This data set lists the c-axis Drude plasma energy, c-axis product of resistivity and mean free path, mean nearest-neighbour distance and degree of spin polarisation near the Fermi level of 10 crystals that contain cobalt, all calculated with PBEsol in VASP.

```
crystal,structure,c-axis Drude plasma energy (eV),c-axis product of resistivity and mean free path (×10⁻¹⁶ Ω m²),mean nearest-neighbour distance (Å),degree of spin polarisation (%)
Co2RhIr,P3m1,5.3,7.191,2.484,2.0
KCo2Se2,I4/mmm,2.1,41.200,2.514,31.8
CoAg,P3m1,5.5,14.094,2.522,48.7
FeCoPt2,I-4m2,5.3,7.899,2.644,48.7
CoNiCu2,R-3m,4.9,10.688,2.469,51.1
CoPd,P-3m1,5.1,11.392,2.490,54.7
Co2NiCu,P-6m2,5.5,9.295,2.438,64.2
CoNiCu,P3m1,6.1,7.434,2.434,67.3
CoCu,WC type,5.7,8.654,2.458,67.6
CoNi2Cu,R-3m,5.8,8.421,2.441,67.8
```

Among the crystals listed, the highest degree of spin polarisation near the Fermi level belongs to CoNi2Cu (67.8 %) and the lowest degree of spin polarisation near the Fermi level to Co2RhIr (2.0 %). A larger mean nearest-neighbour distance mostly goes together with a lower degree of spin polarisation near the Fermi level in this set, with some exceptions. Set against Co2RhIr, CoAg breaks the pattern: with 2.522 Å its mean nearest-neighbour distance is larger than the 2.484 Å of Co2RhIr, but with 48.7 % its degree of spin polarisation near the Fermi level is higher than the 2.0 % of Co2RhIr. A further exception is CoCu, which has a larger mean nearest-neighbour distance than Co2NiCu (2.458 Å against 2.438 Å), yet its degree of spin polarisation near the Fermi level, at 67.6 %, is higher than that of Co2NiCu, which is 64.2 %. For the 5 crystals that contain copper, the mean degree of spin polarisation near the Fermi level comes to 63.6 %, against 37.2 % for the other entries. A close match in mean nearest-neighbour distance does not imply a close match in degree of spin polarisation near the Fermi level, as the comparison of Co2RhIr and CoPd shows: their mean nearest-neighbour distances are 2.484 Å and 2.490 Å, their degrees of spin polarisation near the Fermi level 2.0 % and 54.7 %.